Here I collect 15 point defects in crystals that contain tellurium and give their maximum shift of a host atom, density of states near the Fermi level and defect formation energy, each calculated with rev-vdW-DF2 using VASP 6.6.1.

| crystal | crystal structure | defect | max. shift of a host atom (Å) | DOS within 0.4 eV of the Fermi level (states/eV per atom) | defect formation energy (eV) |
|---|---|---|---|---|---|
| VFeTe4 | P-6m2 | Fe vacancy, cell of 23 atoms | 0.246 | 0.715 | 0.8 |
| TaMoTe4 | P-6m2 | Mo-on-Te antisite (next to 3 Mo), cell of 24 atoms | 0.171 | 0.628 | 4.0 |
| NbWTeS3 | P3m1 | W vacancy, +0.8% biaxial strain in the (0001) plane, cell of 23 atoms | 0.272 | 0.587 | 3.1 |
| NiTe2 | CdI2 type | Ni vacancy, cell of 26 atoms | 0.131 | 0.573 | 1.2 |
| ZrMoTe2Se2 | Pm | Se vacancy (site 2 of 2), cell of 23 atoms | 0.383 | 0.557 | 2.7 |
| TaWTe4 | P-6m2 | W interstitial, cell of 25 atoms | 0.450 | 0.542 | 2.5 |
| TiSnTe2Se2 | Pm | Se vacancy (next to 2 Sn and 1 Ti), cell of 23 atoms | 0.529 | 0.523 | 1.1 |
| PdPtTe2 | R3m | Pd interstitial, cell of 29 atoms | 0.141 | 0.483 | 0.0 |
| TiWMo2Te8 | P3m1 | Ti-on-Mo antisite (site 1 of 2), cell of 36 atoms | 0.068 | 0.461 | -0.6 |
| PtTe | R-3m | Te interstitial, cell of 29 atoms | 2.266 | 0.452 | 2.3 |
| Mo2Te3Se | P2_1/m | Se vacancy, cell of 23 atoms | 0.185 | 0.443 | 3.3 |
| HfTeSe | P3m1 | Se vacancy, cell of 26 atoms | 0.327 | 0.414 | 3.8 |
| HfTe2 | CdI2 type | Hf vacancy, cell of 26 atoms | 0.043 | 0.398 | 4.0 |
| AlBiSb2Te5 | P3m1 | Te-on-Bi antisite, cell of 36 atoms | 0.251 | 0.386 | 0.5 |
| Sc2GaAuTe5 | P3m1 | Te vacancy (site 3 of 5), cell of 35 atoms | 0.147 | 0.343 | 1.6 |

Knowing the maximum shift of a host atom of a crystal in this table tells me little about its defect formation energy.